## Table of minimum direct gaps for crystals that contain oxygen

Using VASP 6.6.1 with HSE03, we calculated the minimum direct gaps of 8 crystals that contain oxygen. Here are the numbers. We took structures that had already been relaxed with r2SCAN. The mean atomic mass column is derived from the formula alone and is not part of the computed results.

```json
[
  {"crystal": "Ag2PbO2", "structure": "C2/c", "mean atomic mass (u)": 90.99, "minimum direct gap (eV)": 2.3},
  {"crystal": "TaBiO4", "structure": "Cmmm", "mean atomic mass (u)": 75.65, "minimum direct gap (eV)": 2.6},
  {"crystal": "Ba2NbBiO6", "structure": "Amm2", "mean atomic mass (u)": 67.25, "minimum direct gap (eV)": 1.3},
  {"crystal": "Na2PbO2", "structure": "C2/c", "mean atomic mass (u)": 57.04, "minimum direct gap (eV)": 2.8},
  {"crystal": "BaSr2Ti3O9", "structure": "P4/mmm", "mean atomic mass (u)": 40.01, "minimum direct gap (eV)": 3.2},
  {"crystal": "ZrHfSi2O8", "structure": "Immm", "mean atomic mass (u)": 37.82, "minimum direct gap (eV)": 3.0},
  {"crystal": "SnSiO4", "structure": "Cc", "mean atomic mass (u)": 35.13, "minimum direct gap (eV)": 4.8},
  {"crystal": "Sc2Si2O7", "structure": "Fd-3m", "mean atomic mass (u)": 23.46, "minimum direct gap (eV)": 5.4}
]
```

Of all the crystals listed, Sc2Si2O7 has the largest minimum direct gap at 5.4 eV, while Ba2NbBiO6 has the smallest at 1.3 eV. As a rule of thumb for this table, the larger the minimum direct gap, the lower the mean atomic mass, although the trend is not strict. For Ag2PbO2 against Ba2NbBiO6 it works the other way: the larger minimum direct gap belongs to Ag2PbO2 (2.3 eV against 1.3 eV), but the mean atomic mass of Ag2PbO2 is higher (90.99 u against 67.25 u). The 3 crystals that contain silicon have a mean minimum direct gap of 4.4 eV, compared with 2.4 eV for the others.

Keep in mind that these calculations say nothing about whether each crystal can actually be made. Some are known only on paper.